Crystals that contain ruthenium: calculated mean nearest-neighbour distance and density

Calculated values of the mean nearest-neighbour distance and density are reported for 8 crystals that contain ruthenium. VASP was used throughout, with PBE as the method. The values of the mean atomic mass follow from the formula of each crystal and are not computed quantities.

```
crystal	mean atomic mass (u)	mean nearest-neighbour distance (Å)	density (g/cm³)
Cu5Ru2 (R-3m)	74.3	2.59	9.7
AlRu (WC type)	64.0	2.57	7.5
RhRu5 (P-3m1)	101.4	2.65	12.2
NiRuSiGe (P2_1/m)	65.1	2.39	7.9
TiRuGe2O8 (Imm2)	35.2	1.92	5.7
TiNiRuW (P4mm)	97.9	2.55	11.3
CoRu3Si8 (Pm-3m)	48.9	2.34	5.6
Al2NiRu (P4mm)	53.4	2.54	6.9
```

A tendency for the mean atomic mass to be higher in crystals whose mean nearest-neighbour distance is larger can be seen in the table. Contrary to this tendency, Cu5Ru2 has a larger mean nearest-neighbour distance than TiNiRuW (2.59 Å against 2.55 Å), while its mean atomic mass is lower (74.3 u against 97.9 u). Of all entries, RhRu5 shows the largest mean nearest-neighbour distance (2.65 Å) and TiRuGe2O8 the smallest (1.92 Å).